### Crystals of four elements and their elastic constant C44, transverse speed of sound, elastic constant C12 and elastic constant C33

The elastic constant C44, transverse speed of sound, elastic constant C12 and elastic constant C33 shown here for 17 crystals of four elements were obtained by calculation, with PET-OMat-S as the method and UPET as the program.

| crystal | structure | C44 (GPa) | transverse speed of sound (km/s) | C12 (GPa) | C33 (GPa) |
|---|---|---|---|---|---|
| TiAlMoC | P-3m1 | 119.2 | 4.5 | 76 | 324.45 |
| Al2Ga3InN6 | P31m | 91.1 | 4.4 | 107 | 333.21 |
| ZrNbCN | P3m1 | 90.5 | 4.2 | 141 | 497.50 |
| TiMoHN | R3m | 120.2 | 4.1 | 131 | 384.45 |
| Sr2VSbO6 | P4/mmm | 79.6 | 3.9 | 97 | 304.58 |
| HfNb4C2N3 | R3m | 162.2 | 3.8 | 160 | 387.44 |
| YAlInN3 | P3m1 | 86.3 | 3.6 | 137 | 356.71 |
| Ba2TaFeO6 | P4/mmm | 96.5 | 3.6 | 91 | 194.05 |
| NbW3CN3 | P3m1 | 117.5 | 3.5 | 198 | 657.40 |
| Sc3Al3Ga2Ru | P-62m | 79.7 | 3.5 | 49 | 134.75 |
| VGaPb2O6 | P4/mmm | 83.6 | 3.0 | 118 | 208.33 |
| Hf3Co3SiGe2 | P-6 | 113.6 | 2.7 | 111 | 248.74 |
| Sr3VMnO8 | R3m | 26.4 | 2.7 | 48 | 179.12 |
| HfTaNbN3 | P3m1 | 160.4 | 2.6 | 200 | 324.71 |
| InBSbN | P3m1 | 23.8 | 2.6 | 58 | 183.05 |
| MgCdHgS3 | P3m1 | 15.0 | 1.9 | 41 | 84.58 |
| Hg2PdPt3Te6 | P-3m1 | 18.7 | 1.4 | 43 | 61.74 |

The elastic constant C12 and the elastic constant C33 tend to move together. A higher elastic constant C12 usually comes with a higher elastic constant C33, but not in every case. The tendency does not always hold. For VGaPb2O6 the elastic constant C12 is 118 GPa, for TiAlMoC it is 76 GPa. The elastic constant C33 of VGaPb2O6 is 208.33 GPa, which is lower than the 324.45 GPa of TiAlMoC. HfTaNbN3 and ZrNbCN also fail to follow the pattern. The values 200 GPa and 141 GPa give HfTaNbN3 the higher elastic constant C12, but HfTaNbN3 reaches an elastic constant C33 of 324.71 GPa, which is lower than the 497.50 GPa of ZrNbCN. NbW3CN3 and HfTaNbN3 have nearly the same elastic constant C12, 198 GPa and 200 GPa, yet their elastic constants C33 differ clearly: 657.40 GPa against 324.71 GPa. Of all the crystals listed, NbW3CN3 has the highest elastic constant C33 (657.40 GPa) and Hg2PdPt3Te6 the lowest (61.74 GPa).